### Point defects in crystals that contain caesium: calculated maximum atomic spin moment and maximum gap near the Fermi level

For each of the 6 point defects in crystals that contain caesium below, the maximum atomic spin moment and maximum gap near the Fermi level were calculated with r2SCAN, using GPAW 26.7.0. Before these calculations, the structures had been relaxed using PBEsol.

| crystal | crystal structure | defect | max. spin moment of an atom (μB) | max. gap near the Fermi level (eV) |
|---|---|---|---|---|
| CsCl | CsCl type | Cl vacancy, cell of 31 atoms | 0.008 | 4.572 |
| Cs2MnF6 | Fm-3m | Cs vacancy, cell of 35 atoms | 2.614 | 3.577 |
| Cs3ZnBr5 | I4/mcm | Ga-doped, cell of 36 atoms | 0.291 | 2.237 |
| Cs2PdCl4 | P4/mmm | Cl vacancy, cell of 27 atoms | 0.641 | 1.734 |
| CsNiCl3 | P6_3/mmc | Cs interstitial, cell of 31 atoms | 1.589 | 1.022 |
| Cs2SiAs2 | Ibam | 25% Sn | 0.198 | 0.542 |

The maximum gap near the Fermi level is largest for the Cl vacancy in CsCl, at 4.572 eV, and smallest for Cs2SiAs2 with 25% Sn, at 0.542 eV. Knowing the maximum gap near the Fermi level of a crystal in this set gives little indication of its maximum atomic spin moment.